# Computed formation energy and density of states near the Fermi level for crystals that contain hafnium

The formation energy and density of states near the Fermi level reported here for 13 crystals that contain hafnium are calculated values. I obtained them with PBE, as implemented in VASP, and list them in the table. I obtained the mean atomic mass from the chemical formula alone, not from the calculations.

| crystal | formation energy (eV/atom) | DOS within 0.2 eV of the Fermi level (states/eV per atom) | mean atomic mass (u) |
|---|---|---|---|
| Hf2V (P-3m1) | 0.18 | 1.024 | 136.0 |
| Zr2Hf3 (C2/m) | 0.00 | 0.870 | 143.6 |
| Hf2AlCu (P3m1) | −0.03 | 0.625 | 111.9 |
| Hf2CoNi3Si4 (P-4m2) | −0.75 | 0.572 | 70.4 |
| CaHfRu4Ge4 (C2/m) | −0.41 | 0.528 | 91.3 |
| Zr2HfTiN2 (Amm2) | −1.25 | 0.505 | 72.8 |
| Hf4CN2 (I4/mmm) | −1.32 | 0.469 | 107.7 |
| HfTaNb2Si4 (Pmm2) | −0.34 | 0.455 | 82.2 |
| Hf4MoN5 (R-3m) | −1.43 | 0.412 | 88.0 |
| Hf2Ti2NbN5 (R3m) | −1.58 | 0.370 | 61.6 |
| Hf2NCl (P-6m2) | −0.93 | 0.313 | 101.6 |
| Hf2Ti3B2C3 (Cm) | −0.66 | 0.307 | 55.8 |
| SrHfP6 (Cm) | −0.43 | 0.284 | 56.5 |

Of the crystals in the table, Hf2V has the highest density of states near the Fermi level, 1.024 states/eV per atom, and SrHfP6 has the lowest, 0.284 states/eV per atom. As a rule, though not without exception, a crystal with a higher density of states near the Fermi level also has a higher mean atomic mass here. The trend breaks down for Hf2CoNi3Si4 relative to Hf2NCl. Its density of states near the Fermi level is higher, at 0.572 states/eV per atom against 0.313 states/eV per atom, but its mean atomic mass is lower, at 70.4 u against 101.6 u. I find a clear difference in mean atomic mass between Hf2NCl and Hf2Ti3B2C3, 101.6 u against 55.8 u, even though their densities of states near the Fermi level are close at 0.313 states/eV per atom and 0.307 states/eV per atom. Calculations of this kind do not show whether all of these crystals can be made, and some of them exist only on paper.